# Table of calculated minimum optical phonon frequency, lattice parameter b and lattice parameter c: crystals of space group Pmmn that contain sulfur

For 6 crystals of space group Pmmn that contain sulfur, the minimum optical phonon frequency, lattice parameter b and lattice parameter c were calculated with MACE-MPA-0 using MACE 0.3.16, and the results are given in the table.

| crystal | min. optical phonon at Γ (cm⁻¹) | b (Å) | c (Å) |
|---|---|---|---|
| Ge2SeS | −101.6 | 5.601 | 8.226 |
| Hg2SeS | −105.1 | 5.717 | 8.091 |
| MgPbS2 | −106.9 | 5.723 | 8.165 |
| Sn2SeS | −80.7 | 5.964 | 8.447 |
| Pb2SeS | −27.6 | 6.131 | 8.666 |
| HgTe4S | −31.2 | 8.408 | 7.524 |

Crystals with a larger lattice parameter b tend to have a higher minimum optical phonon frequency as well. The tendency does not hold for MgPbS2 and Ge2SeS. With a lattice parameter b of 5.723 Å, MgPbS2 exceeds Ge2SeS (5.601 Å), but its minimum optical phonon frequency, −106.9 cm⁻¹, is lower than that of Ge2SeS, −101.6 cm⁻¹. Values of the minimum optical phonon frequency range from −106.9 cm⁻¹ for MgPbS2 to −27.6 cm⁻¹ for Pb2SeS. Along the series Ge2SeS −101.6 cm⁻¹, Sn2SeS −80.7 cm⁻¹, Pb2SeS −27.6 cm⁻¹, in which one element is replaced by the next member of its group, the minimum optical phonon frequency rises at each step.

Imaginary frequencies are given as negative values in the table. Their presence shows that the structure is unstable in this form.